## Summary of band gap, lattice parameter a and density across crystals of space group I-42m that contain arsenic

I've put the band gap, lattice parameter a and density of 9 crystals of space group I-42m that contain arsenic into the table below. The figures come from LDA calculations run in CP2K 2026.2. I worked out the mean atomic mass from each formula, so it isn't a product of the calculations.

| crystal | band gap (eV) | mean atomic mass (u) | a (Å) | density (g/cm³) |
|---|---|---|---|---|
| Al4AsP3 | 1.3 | 34.5 | 5.4790 | 2.785 |
| GaAl3As4 | 1.5 | 56.3 | 5.6294 | 4.192 |
| ZnAl2SiAs4 | 1.3 | 55.9 | 5.5932 | 4.298 |
| Ga4AsP3 | 1.3 | 55.8 | 5.4561 | 4.568 |
| In4AsP3 | 0.3 | 78.4 | 5.8906 | 5.095 |
| ZnGa2SiAs4 | 0.8 | 66.6 | 5.5855 | 5.135 |
| AlGa2InAs4 | 0.5 | 72.6 | 5.7237 | 5.135 |
| KAg2AsO4 | 0.0 | 49.2 | 5.8372 | 5.715 |
| KTl2AsO4 | 0.2 | 73.3 | 6.6220 | 6.657 |

The density is highest for KTl2AsO4, at 6.657 g/cm³, and lowest for Al4AsP3, at 2.785 g/cm³. If you compare two crystals, the one with the higher density usually has the smaller band gap. ZnGa2SiAs4 goes against this: its density is higher than that of In4AsP3 (5.135 g/cm³ against 5.095 g/cm³), yet its band gap is larger (0.8 eV against 0.3 eV). The mean density is 4.103 g/cm³ for the 4 crystals that contain aluminium and 5.434 g/cm³ for all the others.